**Table of mean nearest-neighbour distance and band gap for films that contain phosphorus**

The table below lists mean nearest-neighbour distance and band gap for 9 films that contain phosphorus, calculated with PBEsol in the unnamed plane-wave code.

| crystal | crystal structure | film | mean nearest-neighbour distance (Å) | band gap (eV) |
|---|---|---|---|---|
| TaNbP2(010) | Pc | 9.4 Å | 2.4602 | 0.00 |
| GaInP2(11-20) | P3m1 | 8.0 Å | 2.3778 | 1.63 |
| AlGa2In2P5(010) | Cm | 7.9 Å | 2.3754 | 1.23 |
| Al2GaAsP2(010) | Imm2 | 5.9 Å | 2.3665 | 0.24 |
| MgZnCuP2(11-20) | – | 8 Å, Cu at the surface | 2.3568 | 0.00 |
| Al2GaAs2P(11-20) | P3m1 | 4.0 Å | 2.3489 | 1.83 |
| AlP(110) | zinc blende | 5.8 Å | 2.3419 | 0.33 |
| NbNi4P2(001) | P4_2/mnm | 3.5 Å | 2.2898 | 0.00 |
| Al2In2PN3(010) | Cm | 5.3 Å | 1.9673 | 0.81 |

The largest mean nearest-neighbour distance in the table belongs to TaNbP2(010) (2.4602 Å), the smallest to Al2In2PN3(010) (1.9673 Å). There is no clear link between band gap and mean nearest-neighbour distance in this set.